## Volume per atom and density for a set of crystals that contain nitrogen

For this exercise I calculated the volume per atom and density of 16 crystals that contain nitrogen with r2SCAN, running VASP 6.6.1, and collected the results in the table below. Only the mean atomic mass is not a calculated result here. The formula determines it. Keep in mind that these calculations say nothing about whether each crystal can actually be made. Some are known only on paper.

\begin{tabular}{lrrr}
\hline
crystal & volume per atom (Å³) & mean atomic mass (u) & density (g/cm³) \\
\hline
W4N3 (I4/mmm) & 11.2 & 111 & 16.53 \\
Hf3N2 (R-3c) & 13.7 & 113 & 13.63 \\
Ta3Nb3CN5 (P4mm) & 10.9 & 75 & 11.42 \\
Hf2NbVN4 (Pmm2) & 10.7 & 70 & 10.82 \\
HfNb2CN2 (Immm) & 11.3 & 67 & 9.93 \\
Zr3NbN4 (P4/mmm) & 11.7 & 53 & 7.47 \\
HfTi5N6 (P-6m2) & 9.9 & 42 & 7.03 \\
ScGa2InN4 (Cmmm) & 10.9 & 44 & 6.76 \\
ZnSnN2 (Pca2\_1) & 13.7 & 53 & 6.45 \\
Ti4Mo2CN (P-3m1) & 13.3 & 51 & 6.38 \\
CuAsN2 (P1) & 11.8 & 42 & 5.86 \\
AlGa2InPN3 (Pm) & 14.2 & 44 & 5.17 \\
Ga5BP2N4 (P3m1) & 12.8 & 40 & 5.14 \\
Mg2HgC3N6 (C2/m) & 11.9 & 31 & 4.31 \\
MgAlNO (Pmc2\_1) & 11.1 & 20 & 3.05 \\
LiNO3 (R-3c) & 9.3 & 14 & 2.45 \\
\hline
\end{tabular}

Of all entries, AlGa2InPN3 has the largest volume per atom, at 14.2 Å³, and LiNO3 the smallest, at 9.3 Å³. Mean atomic mass does not follow volume per atom here in any way I can make out. Compare W4N3 and MgAlNO: almost equal in volume per atom, at 11.2 Å³ and 11.1 Å³, yet far apart in mean atomic mass, at 111 u and 20 u.